For each of 10 point defects in crystals that contain arsenic, the table gives the change in volume per atom and distance to the site's neighbours as calculated with PBEsol in VASP 6.6.1.

| crystal | crystal structure | defect | change in volume (%) | mean distance to neighbours (Å) |
|---|---|---|---|---|
| InAs | wurtzite | C-doped, cell of 36 atoms | -3.3 | 2.22 |
| TiCdAsP | R3m | 12.5% O | -1.8 | 2.39 |
| AlIn4As3P2 | R3m | Zn-doped, cell of 30 atoms | -1.8 | 2.43 |
| Ga2CuAsS2 | I-4m2 | Ge-doped, cell of 30 atoms | 0.9 | 2.45 |
| AlGa5Sb3As3 | R3 | Fe-doped, cell of 24 atoms | -1.2 | 2.46 |
| Ga3In3As5P | Pmm2 | 10% S | 0.3 | 2.56 |
| Al4Ga4SbAs7 | Pm | Sn-doped, cell of 32 atoms | 2.0 | 2.64 |
| AlIn2SbAs2 | P3m1 | Sn-doped, −1.6% biaxial strain in the (0001) plane, cell of 24 atoms | 0.7 | 2.74 |
| In3Sb2As | P3m1 | Se-doped, cell of 24 atoms | 1.4 | 2.79 |
| CsIn2Ag2As3 | P-4m2 | 25% Sn, −0.75% biaxial strain in the (001) plane | 0.5 | 3.00 |

On the whole, a larger change in volume per atom goes with a larger distance to the site's neighbours. The tendency does not hold for Sn-doped Al4Ga4SbAs7 and CsIn2Ag2As3 with 25% Sn. Here the crystal with the larger change in volume per atom, Sn-doped Al4Ga4SbAs7 (2.0 % against 0.5 %), has the smaller distance to the site's neighbours (2.64 Å against 3.00 Å). The largest change in volume per atom in the table belongs to Sn-doped Al4Ga4SbAs7, at 2.0 %, and the smallest to C-doped InAs, at -3.3 %.